## Computed density, minimum direct gap and mean nearest-neighbour distance for a set of crystals that contain sulfur

Using VASP 6.6.1, we computed the density, minimum direct gap and mean nearest-neighbour distance of 17 crystals that contain sulfur at the r2SCAN level. The results are listed in the table.

| crystal | structure | density (g/cm³) | minimum direct gap (eV) | mean nearest-neighbour distance (Å) |
|---|---|---|---|---|
| Hg5PbSe3S3 | Cm | 7.36 | 0.35 | 2.610 |
| Ge4PbS5 | I4/mmm | 4.95 | 0.39 | 2.502 |
| NaSbS2 | C2/m | 3.73 | 0.56 | 2.580 |
| BiSbS3 | R3m | 5.79 | 0.74 | 2.658 |
| SnBiPS6 | R3 | 4.51 | 1.10 | 2.358 |
| CuSiPS | R3m | 3.64 | 1.20 | 2.159 |
| ZnBe5Cd3Hg3S12 | P31m | 4.93 | 1.20 | 2.270 |
| Zn4TeSeS2 | Cm | 4.92 | 1.43 | 2.394 |
| Si2Sn2SO7 | Cm | 4.75 | 1.55 | 1.731 |
| MgZn2S3 | P-3m1 | 4.17 | 1.66 | 2.545 |
| Mg3HgS4 | P3m1 | 3.56 | 1.70 | 2.465 |
| NaAgH2S2 | Pm | 3.07 | 2.09 | 1.783 |
| HgSO4 | Pmn2_1 | 6.39 | 2.39 | 1.610 |
| GeS2 | P4_12_12 | 3.17 | 2.63 | 2.208 |
| Li2CdGeS4 | Pmn2_1 | 3.19 | 2.84 | 2.303 |
| LiHS | Pmc2_1 | 1.42 | 4.01 | 1.721 |
| CsCSN | Pbcm | 2.95 | 4.54 | 1.818 |

In general, the mean nearest-neighbour distance decreases as the minimum direct gap increases, so that a larger minimum direct gap mostly goes with a smaller mean nearest-neighbour distance. Comparing Li2CdGeS4 and Si2Sn2SO7 shows a deviation from this behaviour, since Li2CdGeS4 combines a larger minimum direct gap (2.84 eV against 1.55 eV) with a mean nearest-neighbour distance that is larger (2.303 Å against 1.731 Å).